The following table gives the calculated Young's modulus, Debye temperature and mean nearest-neighbour distance of 13 crystals of space group P-3m1. The calculations were carried out with PBEsol in Quantum ESPRESSO 7.5.

```
crystal    Young's modulus (GPa)  elastic Debye temperature (K)  mean nearest-neighbour distance (Å)
MgB2C2                       434                         1283.9                                 1.78
AlGa2InO6                    201                          543.1                                 1.96
ScGa2InO6                    211                          552.8                                 1.98
YSc2N3                       352                          772.4                                 2.28
HfNbC2                       386                          563.5                                 2.30
SrCa2N2                       80                          368.6                                 2.46
Al2InNi3                     161                          407.9                                 2.46
SrZn2As2                      86                          291.5                                 2.64
Ti3RuOs2                     338                          451.6                                 2.64
CaCd2As2                      80                          268.0                                 2.76
BaCd2As2                      72                          234.4                                 2.84
Sn3Te2S                       76                          238.9                                 3.01
Ca3CdHg2                      58                          207.0                                 3.20
```

The Debye temperature tends to be lower where the mean nearest-neighbour distance is larger. The tendency does not hold for YSc2N3 and AlGa2InO6. Here YSc2N3 has the larger mean nearest-neighbour distance (2.28 Å, against 1.96 Å for AlGa2InO6), but its Debye temperature, 772.4 K, is higher than the 543.1 K found for AlGa2InO6.